The following table summarises calculated densities for 10 crystals of space group P-4m2 that contain selenium, obtained with PET-OMAD-S in UPET. The mean atomic mass given in the table is not a calculated result but follows directly from the chemical formula.

```
crystal     density (g/cm³)  mean atomic mass (u)
Hg2TeSe                 8.0                   152
HgPbSe2                 7.0                   141
ZnCd2HgSe4              6.3                   101
Cd2TeSe                 5.8                   108
GaCuSe2                 5.6                    73
Zn2TeSe                 5.6                    84
AlCuSe2                 4.8                    62
Be2TeSe                 4.8                    56
Zn6SeS5                 4.4                    53
MgBeSe2                 3.8                    48
```

Among all entries, the highest density is found for Hg2TeSe and the lowest density for MgBeSe2, with values of 8.0 g/cm³ and 3.8 g/cm³ respectively. The mean atomic mass and the density broadly rise together. Where the mean atomic mass is higher, the density is usually higher too. The trend does not hold for every pair. For Cd2TeSe the mean atomic mass is 108 u, higher than the 101 u of ZnCd2HgSe4, but the density of Cd2TeSe is 5.8 g/cm³, which is lower than the 6.3 g/cm³ found for ZnCd2HgSe4. The heavier atoms of Cd2TeSe would by themselves make it denser than ZnCd2HgSe4. They are, however, spread over more room (31.103 Å³ per atom against 26.763 Å³), and this more than compensates, so that Cd2TeSe ends up with the lower density. A steady rise of the density is seen in Zn2TeSe 5.6 g/cm³, Cd2TeSe 5.8 g/cm³, Hg2TeSe 8.0 g/cm³, a series whose members differ only in one element taken from successive rows of the same group.